This brief covers 12 point defects in crystals that contain oxygen. Their change in volume per atom and maximum gap near the Fermi level were calculated with PBE, run in VASP 6.6.1.

```
crystal    crystal structure                      defect  change in volume (%)  max. gap near the Fermi level (eV)
La5YO9                  P3m1                    6.67% Zr                  -1.7                               3.664
Mg2ZnO3                P-3m1  Ga-doped, cell of 24 atoms                   2.1                               2.377
Ga2O3                   R-3c  Zn-doped, cell of 40 atoms                   0.6                               2.187
Mg2NbAlO6                 R3                    12.5% Au                   2.2                               2.156
Mg3ZnO4                Pm-3m   S-doped, cell of 32 atoms                   5.2                               1.955
TiGeO4                  Cmmm  Sc-doped, cell of 24 atoms                   2.3                               1.581
MgGa4CdO8              F-43m                      25% Sn                   7.8                               1.517
Mg2GeO4                P-3m1   P-doped, cell of 28 atoms                   5.8                               0.648
ScBiTeO2                I4mm  Pb-doped, cell of 25 atoms                   1.9                               0.603
MgCdO2                  P3m1  Ga-doped, cell of 36 atoms                   0.3                               0.595
MgZn5O6                   Cm  Cu-doped, cell of 24 atoms                  -0.1                               0.367
TiCoO3                   R-3  Hf-doped, cell of 40 atoms                   1.6                               0.351
```

Values of change in volume per atom range from -1.7 % for La5YO9 with 6.67% Zr to 7.8 % for MgGa4CdO8 with 25% Sn. The maximum gap near the Fermi level does not follow the change in volume per atom in any clear way here.